We start with 8 crystals that contain copper. Their effective hole mass, effective electron mass and mean nearest-neighbour distance were calculated with r2SCAN+D4 in the unnamed plane-wave code, and the table shows the results.

```
crystal      structure  hole mass (mₑ)  electron mass (mₑ)  mean nearest-neighbour distance (Å)
Li4CuAgSb2         R3m             0.2                0.38                                 2.74
MgZnAlCuTe4        I-4             0.4                0.16                                 2.63
Cu8SeSO2         F-43m             0.5                0.56                                 1.89
Cu8SeO3          F-43m             0.5                0.67                                 1.88
ZnGaCuS3            Cm             0.5                0.19                                 2.27
Be2InCuS4        I-42m             0.6                0.30                                 2.20
Be2GaCuS4        I-42m             0.6                0.51                                 2.16
Cu3AgBr4         P-43m             0.7                0.19                                 2.48
```

Crystals with a larger mean nearest-neighbour distance tend to have a smaller effective electron mass, although the trend is not strict. One exception is worth pointing out: Li4CuAgSb2 has a larger mean nearest-neighbour distance than ZnGaCuS3 (2.74 Å against 2.27 Å), but its effective electron mass is larger, 0.38 mₑ compared with 0.19 mₑ.